The estimated Vickers hardness, lattice parameter a and elastic constant C13 of crystals of space group P3m1

VASP was used with LDA to calculate the estimated Vickers hardness, lattice parameter a and elastic constant C13 of 8 crystals of space group P3m1. The table gives the results.

| crystal | estimated Vickers hardness (GPa) | a (Å) | C13 (GPa) |
|---|---|---|---|
| B3SbAsP | 17.68 | 3.414 | 45.3 |
| Ga2InN3 | 12.55 | 3.264 | 96.2 |
| GaB2SbAs2 | 11.12 | 3.667 | 42.4 |
| Al3Ga3As5P | 6.71 | 3.958 | 38.9 |
| Ga3As2N | 6.23 | 3.710 | 51.2 |
| Ga3SbAsP | 6.19 | 4.025 | 35.1 |
| Al3SbAsP | 5.66 | 4.053 | 38.1 |
| Al3In3As5P | 5.16 | 4.103 | 38.5 |

In most pairs of crystals, the one with the higher elastic constant C13 has the smaller lattice parameter a. Al3In3As5P is an exception. Its elastic constant C13 is higher than that of Ga3SbAsP, 38.5 GPa against 35.1 GPa. Yet its lattice parameter a is larger, 4.103 Å against 4.025 Å. 5 crystals in the table contain phosphorus. Their mean elastic constant C13 is 39.2 GPa. The others average 63.3 GPa. In the series B3SbAsP 45.3 GPa, Al3SbAsP 38.1 GPa, Ga3SbAsP 35.1 GPa, one element changes, going down a group. The elastic constant C13 falls at each step. Ga2InN3 has the highest elastic constant C13 in the table, at 96.2 GPa. Ga3SbAsP has the lowest, at 35.1 GPa.